Computed Poisson's ratio, Debye temperature and longitudinal speed of sound for crystals that contain oxygen

The table lists the Poisson's ratio, Debye temperature and longitudinal speed of sound of 18 crystals that contain oxygen, calculated with MACE-MPA-0 in MACE. The listed mean atomic mass derives from composition alone, not from the calculations.

| crystal | Poisson's ratio | elastic Debye temperature (K) | longitudinal speed of sound (km/s) | mean atomic mass (u) |
|---|---|---|---|---|
| LaZn3O4 (P-43m) | 0.42 | 245 | 4.71 | 49.88 |
| Zn3CuO4 (Cm) | 0.39 | 344 | 5.48 | 40.46 |
| InAu2BiO4 (P-3m1) | 0.37 | 214 | 3.64 | 97.72 |
| NbGaO4 (I-4m2) | 0.37 | 442 | 6.79 | 37.77 |
| Ta3NbN4O4 (Cm) | 0.35 | 406 | 6.15 | 62.98 |
| Ti3VO8 (Cm) | 0.34 | 565 | 7.95 | 26.88 |
| HfWO5 (Pmn2_1) | 0.33 | 417 | 6.07 | 63.19 |
| Sr2CuTeO6 (Fm-3m) | 0.33 | 393 | 5.47 | 46.24 |
| Ti4TeO7 (Pmm2) | 0.31 | 348 | 4.84 | 35.92 |
| ZrHf3O8 (Cmmm) | 0.29 | 495 | 6.46 | 62.89 |
| Ba4HfNb3O12 (Im-3m) | 0.29 | 447 | 6.04 | 59.93 |
| HfPbO3 (cubic perovskite) | 0.28 | 401 | 5.36 | 86.74 |
| Lu2Ti2O7 (Fd-3m) | 0.28 | 543 | 6.71 | 50.70 |
| Be3B2O6 (P4_2/mnm) | 0.26 | 1021 | 10.44 | 13.15 |
| Ba3HfSn2O9 (Cmmm) | 0.24 | 464 | 5.90 | 64.79 |
| Li4SiGeO6 (Cm) | 0.24 | 600 | 6.87 | 18.71 |
| LiTaO3 (R3c) | 0.21 | 505 | 5.63 | 47.18 |
| Ca6SnPbO2 (Fm-3m) | 0.21 | 360 | 5.14 | 59.84 |

InAu2BiO4 sits at the bottom of the longitudinal speed of sound range with 3.64 km/s, and Be3B2O6 at the top with 10.44 km/s. A higher longitudinal speed of sound mostly goes with a higher Debye temperature, though not in every case. Compared with LiTaO3, NbGaO4 has a higher longitudinal speed of sound (6.79 km/s versus 5.63 km/s) and yet a lower Debye temperature (442 K versus 505 K).